### The isotopically pure lattice thermal conductivity at 300 K, static permittivity and formation energy of crystals that contain boron

We calculated the isotopically pure lattice thermal conductivity at 300 K, static permittivity and formation energy of 8 crystals that contain boron with PBEsol in VASP, and the results are listed below.

| crystal | structure | lattice thermal conductivity at 300 K, single isotopes (W/(m K)) | static relative permittivity | formation energy (eV/atom) |
|---|---|---|---|---|
| LiBO2 | I-42d | 34.9 | 7.71 | −2.50 |
| KBe2BO3F2 | R32 | 3.0 | 5.74 | −2.88 |
| B3PN2 | I-4m2 | 217.2 | 9.81 | −0.62 |
| LiBC | P6_3/mmc | 100.3 | 17.18 | −0.40 |
| AlGaB2N4 | R3m | 30.2 | 10.35 | −0.85 |
| LiSiBO4 | I-4 | 25.6 | 6.10 | −2.68 |
| AlB3N4 | P3m1 | 189.1 | 8.53 | −1.11 |
| B6O | R-3m | 275.9 | 6.44 | −0.73 |

Looking down the isotopically pure lattice thermal conductivity at 300 K column, the largest value belongs to B6O (275.9 W/(m K)) and the smallest to KBe2BO3F2 (3.0 W/(m K)). On the whole, crystals with a higher formation energy also have a higher isotopically pure lattice thermal conductivity at 300 K, though not every pair follows this. Not all crystals follow this pattern. The formation energy is higher for LiBC (−0.40 eV/atom) than for B6O (−0.73 eV/atom), whereas the isotopically pure lattice thermal conductivity at 300 K of LiBC (100.3 W/(m K)) is lower than that of B6O (275.9 W/(m K)). The mean isotopically pure lattice thermal conductivity at 300 K is 53.6 W/(m K) among the 3 crystals that contain lithium, compared with 143.1 W/(m K) among the rest.